Calculated values of formation energy, elastic constant C33 and mean nearest-neighbour distance for 15 crystals of space group P4/mmm are collected in the table. All calculations used PET-OMat-S and were run in UPET 0.3.1.

```
crystal     formation energy (eV/atom)  C33 (GPa)  mean nearest-neighbour distance (Å)
CsRbCa2Cl6                      -2.436      51.97                                 2.94
La2PN                           -1.221     190.09                                 2.87
TaNbPt6                         -0.559     333.83                                 2.82
HfTiGe2                         -0.506     251.99                                 2.66
GePb3Se4                        -0.441     114.79                                 2.96
Ti2Al5Co                        -0.420     191.39                                 2.69
Mg6AuPd                         -0.347      66.40                                 2.98
Mn2Pd5Pt                        -0.273     181.70                                 2.77
MnSi2                           -0.107     349.99                                 2.35
Al5AgWMo                        -0.069     247.52                                 2.75
Fe2CoPd5                        -0.068     203.04                                 2.69
MgCuPI                          -0.056     105.74                                 2.73
ReW3                             0.042     465.18                                 2.74
AuHg2                            0.084     103.80                                 2.94
Mn5Mo3                           0.104     261.18                                 2.55
```

Crystals with a larger mean nearest-neighbour distance tend to have a lower elastic constant C33. Compared with Ti2Al5Co, TaNbPt6 has a larger mean nearest-neighbour distance (2.82 Å against 2.69 Å) but a higher elastic constant C33 (333.83 GPa against 191.39 GPa), contrary to the trend.